Results for crystals that contain titanium: volume per atom and density of states near the Fermi level

Below are the volume per atom and density of states near the Fermi level of 8 crystals that contain titanium. They were calculated with Quantum ESPRESSO, using WC.

```
crystal   structure  volume per atom (Å³)  DOS within 0.2 eV of the Fermi level (states/eV per atom)
TiTa         P4/nmm                17.191                                                      1.799
TiRu      CsCl type                14.195                                                      0.254
HfTiSi       P4/nmm                16.815                                                      0.802
Y3TiN4         Cmmm                12.912                                                      0.192
Ti2TaSi6       C222                14.073                                                      0.301
Ti2GeC     P6_3/mmc                13.033                                                      0.389
Ti4CN3       P4/mmm                 9.487                                                      0.383
ZrTiSi       P4/nmm                17.217                                                      0.853
```

As a tendency, the volume per atom was larger for crystals with a higher density of states near the Fermi level. Ti2GeC was an exception when compared with TiRu. Its density of states near the Fermi level was higher, 0.389 states/eV per atom against 0.254 states/eV per atom, and yet its volume per atom was smaller, 13.033 Å³ against 14.195 Å³. A similar density of states near the Fermi level did not mean a similar volume per atom: Ti2GeC and Ti4CN3 had 0.389 states/eV per atom and 0.383 states/eV per atom, yet 13.033 Å³ and 9.487 Å³.